Volume per atom and formation energy of crystals that contain titanium

For this report, 18 crystals that contain titanium were studied. Their volume per atom and formation energy, as calculated with PBEsol in Quantum ESPRESSO 7.5, are shown in the table.

| crystal | volume per atom (Å³) | formation energy (eV/atom) |
|---|---|---|
| HfTiO4 (I-4m2) | 12.628 | -3.3505 |
| ZrHfTi2O8 (P-1) | 11.428 | -3.3197 |
| BaCaTi2O6 (Cmcm) | 11.949 | -3.2059 |
| Ca2TiSnO6 (P4mm) | 12.534 | -2.6789 |
| ZrHfTi2N4 (P2/m) | 10.473 | -1.9301 |
| TiNb4N5 (C2/m) | 10.261 | -1.3695 |
| Ti3Si3N8 (R3) | 11.033 | -1.1928 |
| Ti4V3MoN4 (Pmm2) | 11.680 | -1.1777 |
| ZrTiSi2 (P2_1/m) | 15.968 | -0.9076 |
| TiTaNbC3 (P-3m1) | 10.631 | -0.7779 |
| Ti2C (Fd-3m) | 13.014 | -0.7242 |
| TiInRh2 (Heusler) | 15.242 | -0.6751 |
| TiPtSi2 (Pmn2_1) | 14.138 | -0.6513 |
| Ti2SiGe (P-6m2) | 16.912 | -0.4410 |
| Ti2MnFe (P4/mmm) | 12.561 | -0.3805 |
| Ti2NbAl3 (P-3m1) | 16.047 | -0.2778 |
| TiAl4 (I4/mmm) | 16.014 | -0.1769 |
| TiAlCu (P3m1) | 14.337 | -0.0727 |

Crystals with a larger volume per atom mostly have a higher formation energy as well, although this is a tendency and not a strict rule. An exception is HfTiO4: its volume per atom is larger than that of TiTaNbC3 (12.628 Å³ against 10.631 Å³), yet its formation energy is lower (-3.3505 eV/atom against -0.7779 eV/atom). The calculations describe the crystals as they would be, but they do not show whether all of them can be made. Some exist only on paper.